# Calculated substitution energy and distance to the site's neighbours of yttrium-doped crystals

The following table reports calculated substitution energy and distance to the site's neighbours for 6 yttrium-doped crystals, obtained with PBEsol in the unnamed plane-wave code.

<table>
<tr><th>crystal</th><th>crystal structure</th><th>defect</th><th>substitution energy (eV)</th><th>mean distance to neighbours (Å)</th></tr>
<tr><td>ThGa2</td><td>P6/mmm</td><td>Y-doped, cell of 24 atoms</td><td>-0.1</td><td>3.19</td></tr>
<tr><td>ScTe</td><td>NiAs type</td><td>Y-doped, +1% biaxial strain in the (0001) plane, cell of 36 atoms</td><td>-0.2</td><td>3.01</td></tr>
<tr><td>BaTiO3</td><td>Amm2</td><td>Y-doped, cell of 40 atoms</td><td>-0.3</td><td>2.73</td></tr>
<tr><td>LaAlO3</td><td>R-3c</td><td>Y-doped, cell of 40 atoms</td><td>0.3</td><td>2.64</td></tr>
<tr><td>Sc4C3</td><td>I-43d</td><td>Y-doped, cell of 56 atoms</td><td>0.8</td><td>2.37</td></tr>
<tr><td>Hf3TiO8</td><td>P-43m</td><td>Y-doped, cell of 48 atoms</td><td>2.0</td><td>2.11</td></tr>
</table>

In general, the substitution energy decreases as the distance to the site's neighbours increases, so that a larger distance to the site's neighbours mostly goes with a lower substitution energy. This trend is not without exceptions. Y-doped ThGa2 has a larger distance to the site's neighbours than Y-doped BaTiO3 (3.19 Å against 2.73 Å), yet its substitution energy is higher (-0.1 eV against -0.3 eV).

The 3 crystals that contain oxygen have a mean distance to the site's neighbours of 2.49 Å, compared with 2.86 Å for the remaining crystals. Values of the distance to the site's neighbours span the interval between 2.11 Å, found for Y-doped Hf3TiO8, and 3.19 Å, found for Y-doped ThGa2.

Each defect is neutral, and its energy is stated for atoms exchanged with the pure elements.